The chgnet package calculations at the CHGNet 0.3.0 level gave the density and mean nearest-neighbour distance of the 14 crystals that contain yttrium listed here. Mean atomic masses are taken from the formula and were not calculated.

```
crystal                   mean atomic mass (u)  density (g/cm³)  mean nearest-neighbour distance (Å)
YSn3 (Cu3Au type)                        111.3             7.06                               3.3321
LaY3O6 (R3)                               50.2             5.33                               2.2636
YO (zinc blende)                          52.5             4.82                               2.2726
Y2BiSbO7 (Imma)                           56.4             6.63                               2.1350
Y3InN4 (Cmmm)                             54.7             6.26                               2.4315
YScSi2O7 (C2)                             27.5             3.65                               1.7410
LaYO3 (P3m1)                              55.2             6.00                               2.3566
LaLu2YO6 (Pm)                             67.4             7.96                               2.2455
Y2C (R-3m)                                63.3             4.43                               2.4789
LaYIn2O6 (P3m1)                           55.3             6.55                               2.2934
Y3MnB7 (Cmcm)                             36.1             5.22                               2.0495
YAlO3 (cubic perovskite)                  32.8             5.31                               2.0110
YTiO3 (cubic perovskite)                  37.0             5.20                               2.1080
Y2O3 (P-42_1c)                            45.2             4.02                               2.1880
```

As a rule, a higher mean atomic mass goes with a larger mean nearest-neighbour distance in this table. LaLu2YO6 runs against this: its mean atomic mass is higher than that of Y3InN4 (67.4 u against 54.7 u), but its mean nearest-neighbour distance is smaller (2.2455 Å against 2.4315 Å). The mean nearest-neighbour distance ranges from 1.7410 Å for YScSi2O7 to 3.3321 Å for YSn3.